This table covers 11 crystals of space group P2/m. For each crystal it gives bulk modulus and mean nearest-neighbour distance, as calculated with PET-MAD-S 1.6 in UPET 0.3.1.

| crystal | bulk modulus (GPa) | mean nearest-neighbour distance (Å) |
|---|---|---|
| Co2NiPbO4 | 190 | 1.9355 |
| Na2LiSb3S6 | 61 | 2.6516 |
| Cs5RbI6 | 12 | 3.9340 |
| ZrTi2MoC4 | 254 | 2.1877 |
| Cs5RbCl6 | 18 | 3.5272 |
| GeBiTe2 | 49 | 3.1243 |
| ZrHfTiN3 | 224 | 2.2090 |
| AgAuPt2 | 172 | 2.7900 |
| Cs5RbBr6 | 14 | 3.6931 |
| ZrHfTi6N8 | 243 | 2.1476 |
| GaAgB4C4 | 120 | 1.6932 |

The bulk modulus ranges from 12 GPa for Cs5RbI6 to 254 GPa for ZrTi2MoC4. Where the bulk modulus is higher, the mean nearest-neighbour distance is usually smaller. Compare ZrTi2MoC4 with GaAgB4C4. The bulk modulus of ZrTi2MoC4 is higher: 254 GPa against 120 GPa. The mean nearest-neighbour distance of ZrTi2MoC4 is larger: 2.1877 Å against 1.6932 Å.